I run PBEsol calculations in GPAW 26.7.0 for 13 crystals that contain yttrium, and the table shows the resulting band gaps. I relaxed the crystal structures beforehand with r2SCAN, a different method from the one behind these values. No calculation goes into the mean atomic mass. The formula fixes it.

| crystal | structure | mean atomic mass (u) | band gap (eV) |
|---|---|---|---|
| YScAlN3 | Pm | 34 | 0.53 |
| YSc2N3 | P4/mmm | 37 | 0.00 |
| LaYSc2O6 | R32 | 41 | 3.90 |
| YSc2In2N5 | Cmmm | 48 | 0.59 |
| YSc2In2N5 | I4mm | 48 | 0.58 |
| YInCd2O5 | P6_3/mmc | 57 | 0.95 |
| YAgO2 | R-3m | 57 | 2.42 |
| YS | rock salt | 60 | 0.00 |
| Y2Si2Se7 | C2/m | 72 | 0.37 |
| Y2Ga8Cu | P4/mmm | 73 | 0.00 |
| Li2YSbTe4 | P2/m | 92 | 0.87 |
| YNb5VSn6 | Cmm2 | 101 | 0.00 |
| Y2Mg3Bi4 | P-43m | 121 | 0.87 |

Sorting by mean atomic mass does not bring the band gap into any clear order in this set.